I calculated the minimum direct gaps of 12 crystals that contain arsenic with PBE+D4 in CP2K and list the results in the table below. The structures used here had been relaxed beforehand with PBE, a different method. The mean atomic mass is taken from the formula of each crystal and does not come from the computations.

```
crystal	minimum direct gap (eV)	mean atomic mass (u)
GaCuAsBr (R3m)	0.240	72.0
GaCuAsCl (Cc)	0.429	60.9
Ba4MgZnAs4 (I222)	0.720	93.9
Ga5As2P3 (I-4m2)	0.914	59.1
Al4SbAsP2 (Cm)	0.973	45.8
Sr4As2O (I4/mmm)	1.323	73.8
Al5GaAs6 (Pmm2)	1.406	54.5
Al2GaAs2P (Imm2)	1.514	50.8
Al3As2P (Imm2)	1.635	43.6
AlAs (wurtzite)	1.681	51.0
Al3AsP2 (P3m1)	1.788	36.3
Al5As3P2 (R3m)	2.023	42.2
```

I find the largest minimum direct gap for Al5As3P2 and the smallest for GaCuAsBr, at 2.023 eV and 0.240 eV respectively. Across the table, the mean atomic mass and the minimum direct gap broadly move in opposite directions. An exception is found for Ba4MgZnAs4 and GaCuAsBr: the mean atomic mass of Ba4MgZnAs4 is higher (93.9 u against 72.0 u), yet its minimum direct gap is larger (0.720 eV against 0.240 eV). The tendency fails as well for Sr4As2O against GaCuAsCl: the mean atomic mass is higher for Sr4As2O (73.8 u vs. 60.9 u), but the minimum direct gap of Sr4As2O is larger (1.323 eV vs. 0.429 eV). Among the crystals, 7 contain aluminium. Their mean minimum direct gap is 1.574 eV, compared with 0.725 eV for the others.